**Table: bulk modulus and elastic constant C33 of crystals that contain arsenic**

Below are 15 crystals that contain arsenic. For each one, the table gives bulk modulus and elastic constant C33. The values come from PET-OMat-S calculations in UPET.

```
crystal,structure,bulk modulus (GPa),C33 (GPa)
AlGa5As2P4,P3m1,63,145
ZnAl4As4Se,R3m,64,129
In5Sb2As2P,R3m,43,83
KHfAsCl2,P-6m2,37,59
SrMnBiAs,I4/mmm,16,23
LaZn2SnAs,P4/nmm,61,87
SrMnFeAsO6,R3,94,139
Al4In2As3P3,P3m1,65,133
AlGa4As3P2,I-4m2,66,106
Ga3SbAs2,P3m1,52,110
Al4In2As5P,P3m1,71,112
In4AsP2N,R3m,61,128
SrFeReAsO6,R3,70,87
Ga3AsPN,P3m1,80,176
CeAg2As2,P-3m1,75,112
```

The elastic constant C33 ranges from 23 GPa for SrMnBiAs to 176 GPa for Ga3AsPN. Crystals with a higher bulk modulus mostly have a higher elastic constant C33 as well. SrFeReAsO6 and In4AsP2N are one exception. The bulk modulus of SrFeReAsO6 is higher (70 GPa against 61 GPa). But its elastic constant C33 is lower (87 GPa against 128 GPa). Compare also CeAg2As2 with AlGa5As2P4. The bulk modulus is higher for CeAg2As2 (75 GPa) than for AlGa5As2P4 (63 GPa). The elastic constant C33 of CeAg2As2 (112 GPa) is nevertheless lower than that of AlGa5As2P4 (145 GPa). 4 crystals here contain gallium. Their mean elastic constant C33 is 134 GPa. For the others, it is 99 GPa.